This table holds calculated distance to the site's neighbours and change in volume per atom for 7 point defects in crystals that contain carbon. The calculations used LDA and were run in ABINIT 10.8.3.

| crystal | crystal structure | defect | mean distance to neighbours (Å) | change in volume (%) |
|---|---|---|---|---|
| SiC | Imm2 | 25% N, +2.25% biaxial strain in the (110) plane | 1.92 | −1.91 |
| SiPbC2 | P3m1 | 25% Ga | 2.02 | −5.41 |
| SiC2 | P3m1 | 25% Ga | 2.09 | 21.86 |
| TaC | rock salt | 12.5% Al | 2.15 | −1.48 |
| SnC | P6_3mc | 25% N | 2.17 | 0.94 |
| Si3C | P-4m2 | 16.7% P, +1.2% biaxial strain in the (001) plane | 2.25 | −2.66 |
| HfC | rock salt | 25% Nb | 2.26 | −2.43 |

The change in volume per atom is largest for SiC2 with 25% Ga (21.86 %) and smallest for SiPbC2 with 25% Ga (−5.41 %). There is no clear trend linking the distance to the site's neighbours to the change in volume per atom in these results.